The degree of spin polarisation near the Fermi level and maximum atomic spin moment of 7 crystals of space group I4mm are listed in the table below. All values were calculated at the PBEsol level with VASP 6.6.1. The crystal structures had been relaxed beforehand with PBE.

```
crystal    degree of spin polarisation (%)  max. spin moment of an atom (μB)
K2OsBrF5                               100                              1.55
K2OsBrCl5                              100                              1.44
K2OsI5Br                                97                              1.39
TaVSe5                                  30                              0.81
SrMgVO4                                 84                              0.77
SrCaVO4                                 83                              0.76
SrVZnO4                                 73                              0.61
```

On the whole, crystals with a higher degree of spin polarisation near the Fermi level are found to have a larger maximum atomic spin moment. An exception is found for SrCaVO4 and TaVSe5. The degree of spin polarisation near the Fermi level of SrCaVO4 is higher (83 % against 30 %), yet its maximum atomic spin moment is smaller (0.76 μB against 0.81 μB). The largest maximum atomic spin moment in the table is found for K2OsBrF5 (1.55 μB), and the smallest for SrVZnO4 (0.61 μB).